### Crystals of three elements: formation energy and density of states near the Fermi level

Data: formation energy and density of states near the Fermi level of 18 crystals of three elements, each value calculated in VASP 6.6.1 with PBE.

\begin{tabular}{lrrr}
\hline
crystal & structure & formation energy (eV/atom) & DOS within 0.2 eV of the Fermi level (states/eV per atom) \\
\hline
Ge6SnC & Pm & 0.39 & 0.196 \\
Co3Ni3Ru2 & P4mm & 0.14 & 1.547 \\
Zr3Zn4W3 & Amm2 & 0.14 & 0.997 \\
Nb6SnPb & Pm-3 & -0.03 & 1.380 \\
CsYZn8 & C2/m & -0.06 & 0.411 \\
Al2Cu3Ir3 & R-3m & -0.14 & 0.665 \\
ZrVH3 & Cmcm & -0.25 & 0.523 \\
TaSiGe & I4mm & -0.27 & 0.284 \\
ScVSi4 & F222 & -0.37 & 0.436 \\
PdRuSi2 & P4/mmm & -0.39 & 0.443 \\
NiIr2Si6 & I4/mmm & -0.47 & 0.279 \\
Mn2AlB2 & Cmmm & -0.48 & 0.507 \\
Ti2Si3Ge & C2 & -0.50 & 0.377 \\
MgAlAu2 & P6\_3/mmc & -0.53 & 0.219 \\
TaWN2 & Imm2 & -0.64 & 0.366 \\
TiMoN & Pmn2\_1 & -0.91 & 0.551 \\
HfTi3N2 & Amm2 & -1.29 & 0.482 \\
ZrNb2O6 & Immm & -2.66 & 1.007 \\
\hline
\end{tabular}

The highest density of states near the Fermi level belongs to Co3Ni3Ru2 (1.547 states/eV per atom), the lowest density of states near the Fermi level to Ge6SnC (0.196 states/eV per atom). In this table, the formation energy and the density of states near the Fermi level show no clear relation.